Below are the mean nearest-neighbour distance and formation energy of 7 crystals of space group I4/mmm that contain molybdenum. We calculated them with SevenNet-0, using SevenNet. The mean atomic mass is not a calculated result. It follows directly from the formula.

| crystal | mean nearest-neighbour distance (Å) | formation energy (eV/atom) | mean atomic mass (u) |
|---|---|---|---|
| W2Mo | 2.754 | −0.0313 | 155 |
| W3Mo2 | 2.743 | −0.0096 | 149 |
| TaW2Mo2 | 2.724 | −0.1332 | 148 |
| Nb2Mo3 | 2.763 | −0.1825 | 95 |
| Mo4N3 | 2.131 | −0.3507 | 61 |
| MoSi2 | 2.596 | −0.5654 | 51 |
| Al2Mo | 2.719 | −0.3507 | 50 |

Compare the formation energy with the mean nearest-neighbour distance. In most cases the crystal whose formation energy is higher also has the larger mean nearest-neighbour distance. W3Mo2 and Nb2Mo3 break the pattern. With −0.0096 eV/atom against −0.1825 eV/atom, W3Mo2 has the higher formation energy. Its mean nearest-neighbour distance of 2.743 Å is smaller than the 2.763 Å of Nb2Mo3. The largest mean nearest-neighbour distance belongs to Nb2Mo3, with 2.763 Å. The smallest mean nearest-neighbour distance belongs to Mo4N3, with 2.131 Å.